# Comparing elastic constant C12, maximum zone-centre phonon frequency without LO shift and elastic constant C33 in crystals of three elements

The table below collects the elastic constant C12, maximum zone-centre phonon frequency without LO shift and elastic constant C33 for 10 crystals of three elements, computed with MACE-MPA-0 in MACE 0.3.16. Keep in mind that the mean atomic mass is not an output of the calculations, because the formula fixes it.

| crystal | C12 (GPa) | mean atomic mass (u) | max. phonon at Γ, no LO shift (cm⁻¹) | C33 (GPa) |
|---|---|---|---|---|
| Zr5P3C2 (R-3m) | 85 | 57.3 | 538 | 260 |
| BaMgGa (P4/nmm) | 14 | 77.1 | 202 | 31 |
| CdCuO2 (P4/mmm) | 170 | 52.0 | 514 | 194 |
| Li3Ga2Ag3 (P-6m2) | 49 | 60.5 | 361 | 100 |
| KNi2Hg9 (P6/mmm) | 33 | 163.5 | 178 | 33 |
| Mn3Zn2Al (P4/mmm) | 51 | 53.8 | 299 | 149 |
| GaInS3 (R3c) | 77 | 56.1 | 327 | 90 |
| HfTaC2 (P4/mmm) | 214 | 95.9 | 638 | 679 |
| SrWS4 (I4_1/a) | 30 | 66.6 | 449 | 50 |
| Nb5SiC6 (P31m) | 232 | 47.1 | 538 | 421 |

As a rough rule in this table, a higher elastic constant C33 goes along with a higher elastic constant C12, with some exceptions. Not every pair fits. With 260 GPa, Zr5P3C2 has a higher elastic constant C33 than CdCuO2 (194 GPa), and still its elastic constant C12 of 85 GPa is lower than that of CdCuO2, 170 GPa. On average, the 3 crystals that contain carbon come to an elastic constant C12 of 177 GPa, while the remaining crystals average 61 GPa.